The table lists the surface energy and mean nearest-neighbour distance of 9 films that contain phosphorus, calculated with MACE-MPA-0 in MACE 0.3.16.

| crystal | crystal structure | film | surface energy (J/m²) | mean nearest-neighbour distance (Å) |
|---|---|---|---|---|
| GaInSbP(11-20) | R3m | 6.3 Å | 0.309 | 2.526 |
| In5AsP4(100) | I-4m2 | 4.2 Å | 0.466 | 2.523 |
| GaBP2(11-20) | R3m | 3.5 Å | 0.477 | 1.990 |
| Ga5As3P2(100) | Imm2 | 3.9 Å | 0.576 | 2.363 |
| LaNiBP(100) | P4/nmm | 12.1 Å | 0.992 | 2.184 |
| In6PN5(10-10) | P31m | 5.5 Å | 1.177 | 2.142 |
| BaRu2P2(101) | I4/mmm | 3.8 Å | 1.228 | 2.496 |
| MoP2(010) | Cmc2_1 | 16.7 Å | 1.277 | 2.259 |
| TaP(11-20) | WC type | 11.6 Å | 2.014 | 2.507 |

At 2.014 J/m², the surface energy of TaP(11-20) is the highest in the table. At 0.309 J/m², that of GaInSbP(11-20) is the lowest. Across these crystals, the mean nearest-neighbour distance varies without a clear dependence on the surface energy. The 3 crystals that contain gallium have a mean surface energy of 0.454 J/m², the others one of 1.192 J/m².